Outward shift of the neighbours, density of states near the Fermi level and maximum shift of a host atom for a set of point defects in crystals that contain tin

The outward shift of the neighbours, density of states near the Fermi level and maximum shift of a host atom of 15 point defects in crystals that contain tin were calculated with r2SCAN in VASP, and the results are collected in the following table.

```
crystal      crystal structure                                                       defect  mean outward shift of neighbours (Å)  DOS within 0.4 eV of the Fermi level (states/eV per atom)  max. shift of a host atom (Å)
Ge3Sn                      R3m                                 Sn vacancy, cell of 27 atoms                                 -0.46                                                      0.227                           0.61
SnGeSiC                 P6_3mc                                  C vacancy, cell of 31 atoms                                 -0.60                                                      0.126                           0.60
Si4Ge2SnC3                P3m1             C-on-Ge antisite (site 1 of 2), cell of 30 atoms                                 -0.32                                                      0.101                           0.34
MgCu4Sn                  F-43m                                 Sn vacancy, cell of 23 atoms                                 -0.05                                                      0.313                           0.29
Si2GeSnC2                 P3m1                          Si-on-Sn antisite, cell of 24 atoms                                 -0.18                                                      0.104                           0.23
Si5Ge4Sn3C4               P3m1                    C vacancy (site 1 of 4), cell of 47 atoms                                 -0.13                                                      0.213                           0.19
MgRuSn4                 I4/mcm                          Ru-on-Mg antisite, cell of 24 atoms                                 -0.08                                                      0.292                           0.17
CdSnTeSe                   R3m                                 Sn vacancy, cell of 27 atoms                                  0.04                                                      0.253                           0.16
YAuSn                   P6_3mc                                 Au vacancy, cell of 35 atoms                                 -0.09                                                      0.152                           0.14
Si2Ge5Sn                  P3m1           Sn-on-Ge antisite (next to 4 Si), cell of 32 atoms                                  0.11                                                      0.062                           0.14
CdSnPbTe3                 P3m1  Sn-on-Te antisite (next to 3 Pb and 3 Sn), cell of 24 atoms                                 -0.10                                                      0.286                           0.12
Zr2SnC                P6_3/mmc                                  C vacancy, cell of 31 atoms                                  0.08                                                      0.436                           0.08
Si2Ge3Sn                  P3m1           Si-on-Ge antisite (next to 4 Si), cell of 24 atoms                                 -0.03                                                      0.058                           0.04
Si3GeSnC3                   Cm                          Si-on-Ge antisite, cell of 32 atoms                                 -0.02                                                      0.066                           0.03
Zr6AlSn                   Pm-3                                 Sn vacancy, cell of 31 atoms                                 -0.01                                                      1.153                           0.02
```

Outward shift of the neighbours and maximum shift of a host atom are negatively correlated in this set: crystals whose outward shift of the neighbours is larger mostly have a smaller maximum shift of a host atom. Compared with the Si-on-Ge antisite in Si3GeSnC3, the Sn-on-Ge antisite in Si2Ge5Sn combines a larger outward shift of the neighbours (0.11 Å versus -0.02 Å) with a larger maximum shift of a host atom (0.14 Å versus 0.03 Å), contrary to the tendency stated above. The largest maximum shift of a host atom in the table belongs to the Sn vacancy in Ge3Sn (0.61 Å), the smallest maximum shift of a host atom to the Sn vacancy in Zr6AlSn (0.02 Å).